### Computed density of states near the Fermi level, density and band gap for crystals of three elements

In this section I turn to 8 crystals of three elements. Their density of states near the Fermi level, density and band gap, as listed below, come from calculations with MS2 that I carried out in GPAW.

\begin{tabular}{lrrrr}
\hline
crystal & structure & DOS within 0.2 eV of the Fermi level (states/eV per atom) & density (g/cm³) & band gap (eV) \\
\hline
Ag2AuBi2 & Cmce & 0.398 & 12.23 & 0.00 \\
ScInPd2 & Heusler & 0.470 & 8.98 & 0.00 \\
Mn2TeSe & P4/mmm & 0.297 & 6.00 & 0.00 \\
MgCu2Ge & Heusler & 0.249 & 6.68 & 0.00 \\
MgGa6Pd & P4/mmm & 0.264 & 6.34 & 0.00 \\
Li2GaIr & F-43m & 0.288 & 8.77 & 0.00 \\
TaPtSi & half-Heusler & 1.124 & 12.77 & 0.00 \\
TaCo2Ir & P4/mmm & 0.482 & 16.06 & 0.00 \\
\hline
\end{tabular}

By and large, density of states near the Fermi level and density move in the same direction in this table. I note an exception in Mn2TeSe and MgCu2Ge. Although Mn2TeSe has a higher density of states near the Fermi level (0.297 states/eV per atom) than MgCu2Ge (0.249 states/eV per atom), its density of 6.00 g/cm³ is lower than the 6.68 g/cm³ found for MgCu2Ge.